Density of states near the Fermi level, density, formation energy and volume per atom calculated for crystals of space group Pm

The table below lists the density of states near the Fermi level, density, formation energy and volume per atom of 9 crystals of space group Pm. All values were calculated with PBE in VASP.

```
crystal      DOS within 0.2 eV of the Fermi level (states/eV per atom)  density (g/cm³)  formation energy (eV/atom)  volume per atom (Å³)
InBSbAs                                                           0.33             5.72                        0.24                 23.39
AlGaSbN                                                           0.23             5.14                       -0.19                 18.78
In2Cu3Ag3                                                         0.30             9.22                        0.03                 16.75
Pt4Si3Ge                                                          0.25            12.34                       -0.61                 15.76
Ti2PtWSi4                                                         0.43             8.08                       -0.42                 15.08
PdPt2IrSi4                                                        0.25            11.06                       -0.67                 15.03
Ni2Pd2PtSi3                                                       0.46             9.05                       -0.41                 13.98
Al4Ni3Pt                                                          0.36             7.62                       -0.68                 13.05
Nb3VB4                                                            0.25             7.08                       -0.78                 10.94
```

Crystals with a larger volume per atom tended to have a higher formation energy as well. The trend was broken by Pt4Si3Ge and Ni2Pd2PtSi3: although the volume per atom of Pt4Si3Ge (15.76 Å³) was larger than that of Ni2Pd2PtSi3 (13.98 Å³), its formation energy (-0.61 eV/atom) was lower than that of Ni2Pd2PtSi3 (-0.41 eV/atom). The volume per atom ranged from 10.94 Å³ for Nb3VB4 to 23.39 Å³ for InBSbAs.

The calculations did not establish whether all of the crystals can be synthesised, and some of them are known only on paper.